With PBE in the unnamed plane-wave code, the substitution energy and change in volume per atom were calculated for 12 point defects in crystals that contain phosphorus, and the table collects the results.

| crystal | crystal structure | defect | substitution energy (eV) | change in volume (%) |
|---|---|---|---|---|
| Al4SbAsP2 | Pm | Sn-doped, cell of 32 atoms | 2.051 | 1.5 |
| Al2Ga2AsPN2 | P2 | Si-doped, cell of 32 atoms | 1.903 | 0.3 |
| Al7As5P2 | R3m | Ge-doped, cell of 42 atoms | 1.885 | 0.3 |
| Al2Ga5As6P | R3m | Sn-doped, cell of 42 atoms | 1.619 | 2.0 |
| Pd8PI | P-4 | Te-doped, cell of 40 atoms | 1.604 | 1.9 |
| Ga4In3As2P5 | Cm | Si-doped, cell of 28 atoms | 1.460 | -0.3 |
| GaInAsP | Cm | Si-doped, cell of 32 atoms | 1.298 | 0.4 |
| AlBP2 | P3m1 | Mg-doped, cell of 36 atoms | 0.951 | 0.0 |
| InTlP2 | Cm | Ge-doped, −2% biaxial strain in the (11-20) plane, cell of 36 atoms | 0.889 | -0.2 |
| AlGa2PN2 | P3m1 | C-doped, cell of 36 atoms | 0.809 | -0.6 |
| Nb4As3P | C2 | Se-doped, cell of 32 atoms | -0.008 | 0.0 |
| TaNb3AsP3 | Cm | O-doped, cell of 24 atoms | -0.023 | -2.2 |

The change in volume per atom of Sn-doped Al2Ga5As6P, 2.0 %, is the largest in the table, and that of O-doped TaNb3AsP3, -2.2 %, is the smallest. On the whole, the change in volume per atom rises with the substitution energy, though not in every case. An exception is Si-doped Al2Ga2AsPN2: its substitution energy is higher than that of Te-doped Pd8PI (1.903 eV against 1.604 eV), yet its change in volume per atom is smaller (0.3 % against 1.9 %). All defects are taken as neutral, with energies for atoms exchanged with the pure elements.